## Crystals of three elements: volumes per atom

GPAW was used with PBEsol to calculate the volumes per atom of the 10 crystals of three elements tabulated below. Mean atomic masses are included for reference and are derived from the formulae, not from the calculations.

```json
[
  {"crystal": "Ta2OsW (Heusler)", "volume per atom (Å³)": 16.07, "mean atomic mass (u)": 183.99},
  {"crystal": "In3CuAu2 (P3m1)", "volume per atom (Å³)": 20.32, "mean atomic mass (u)": 133.66},
  {"crystal": "TiAu4S4 (I-42m)", "volume per atom (Å³)": 21.01, "mean atomic mass (u)": 107.11},
  {"crystal": "W4Si5Ge3 (Cm)", "volume per atom (Å³)": 13.98, "mean atomic mass (u)": 91.14},
  {"crystal": "Pb2Bi2O7 (Fd-3m)", "volume per atom (Å³)": 14.62, "mean atomic mass (u)": 85.85},
  {"crystal": "LaMnZn2 (P4/mmm)", "volume per atom (Å³)": 18.33, "mean atomic mass (u)": 81.15},
  {"crystal": "Cr3Ga2Mo3 (R32)", "volume per atom (Å³)": 13.36, "mean atomic mass (u)": 72.91},
  {"crystal": "TaNO (P2_1/c)", "volume per atom (Å³)": 10.60, "mean atomic mass (u)": 70.32},
  {"crystal": "Cr2GaC (P6_3/mmc)", "volume per atom (Å³)": 10.80, "mean atomic mass (u)": 46.43},
  {"crystal": "NaYO2 (R-3m)", "volume per atom (Å³)": 13.62, "mean atomic mass (u)": 35.97}
]
```

The values of volume per atom span from 10.60 Å³ (TaNO) up to 21.01 Å³ (TiAu4S4). Crystals with a larger volume per atom generally also have a higher mean atomic mass, although the pattern is not without exceptions.

One counter-example is TiAu4S4, whose volume per atom of 21.01 Å³ is larger than the 16.07 Å³ of Ta2OsW. Even so, its mean atomic mass is lower, at 107.11 u compared with 183.99 u. The 3 crystals that contain oxygen have a mean volume per atom of 12.95 Å³. For the remaining entries the mean is 16.27 Å³.